### Table of formation energy, mean nearest-neighbour distance and band gap for crystals of space group Cm that contain oxygen

Calculated values of formation energy, mean nearest-neighbour distance and band gap are tabulated for 11 crystals of space group Cm that contain oxygen. The method is PBE and the program VASP. The mean atomic mass is not a calculated result. It follows from the formula.

<table>
<tr><th>crystal</th><th>mean atomic mass (u)</th><th>formation energy (eV/atom)</th><th>mean nearest-neighbour distance (Å)</th><th>band gap (eV)</th></tr>
<tr><td>ZnSn5O6</td><td>63</td><td>-1.25</td><td>2.15</td><td>1.165</td></tr>
<tr><td>Ti2BiSbO6</td><td>52</td><td>-2.01</td><td>1.98</td><td>0.000</td></tr>
<tr><td>CaZnCd2O4</td><td>49</td><td>-1.57</td><td>2.10</td><td>0.724</td></tr>
<tr><td>ZrHfNb2O8</td><td>49</td><td>-2.96</td><td>2.05</td><td>0.000</td></tr>
<tr><td>Zr4SN4O</td><td>47</td><td>-1.82</td><td>2.10</td><td>2.012</td></tr>
<tr><td>NaZrTiBiO6</td><td>47</td><td>-2.47</td><td>1.98</td><td>3.128</td></tr>
<tr><td>LaY2AlO6</td><td>44</td><td>-3.24</td><td>2.07</td><td>2.861</td></tr>
<tr><td>Mg2In2CdSiO8</td><td>39</td><td>-2.02</td><td>1.95</td><td>1.405</td></tr>
<tr><td>CaZn5O6</td><td>39</td><td>-1.65</td><td>2.02</td><td>1.144</td></tr>
<tr><td>ZrSi2SnO8</td><td>33</td><td>-2.52</td><td>1.71</td><td>3.454</td></tr>
<tr><td>TiNbVO6</td><td>32</td><td>-2.65</td><td>1.95</td><td>0.000</td></tr>
</table>

At 2.15 Å, the mean nearest-neighbour distance of ZnSn5O6 is the largest in the table. That of ZrSi2SnO8, 1.71 Å, is the smallest. The mean nearest-neighbour distance and the mean atomic mass tend to rise together. The tendency does not hold for Zr4SN4O and Ti2BiSbO6. Although Zr4SN4O has the larger mean nearest-neighbour distance of the two (2.10 Å, 1.98 Å), its mean atomic mass of 47 u is lower than the 52 u of Ti2BiSbO6.